Table of lattice parameter a and density for crystals of the CsCl type

For 11 crystals of the CsCl type, the table gives the lattice parameter a and density as calculated in VASP at the PBE level. The mean atomic mass is not a calculated result. It follows directly from the formula.

| crystal | a (Å) | density (g/cm³) | mean atomic mass (u) |
|---|---|---|---|
| HgSb | 3.745 | 10.2 | 161 |
| HfPd | 3.324 | 12.9 | 142 |
| CoPb | 3.310 | 12.2 | 133 |
| SmNb | 3.635 | 8.4 | 122 |
| NaY | 4.010 | 2.9 | 56 |
| TlW | 3.365 | 16.9 | 194 |
| AsO | 2.905 | 6.2 | 45 |
| RbNa | 4.973 | 1.5 | 54 |
| TiB | 2.787 | 4.5 | 29 |
| SrV | 3.990 | 3.6 | 69 |
| BC | 2.340 | 3.0 | 11 |

Of all entries, TlW has the highest density (16.9 g/cm³) and RbNa the lowest density (1.5 g/cm³). Crystals with a higher density mostly have a higher mean atomic mass as well.

The tendency does not hold for TiB and NaY. Although TiB has a higher density (4.5 g/cm³ against 2.9 g/cm³), its mean atomic mass of 29 u is lower than the 56 u of NaY. Comparing NaY with TiB, the heavier atoms point to a higher density for NaY. The larger volume per atom of NaY, 32.2 Å³ against 10.8 Å³, reverses this and makes NaY the less dense crystal. AsO is another exception: it has the higher density (6.2 g/cm³ against 3.6 g/cm³ for SrV), yet its mean atomic mass is lower (45 u against 69 u). The lower density of SrV compared with AsO comes from its larger volume per atom, 31.8 Å³ against 12.3 Å³. This outweighs the heavier atoms of SrV.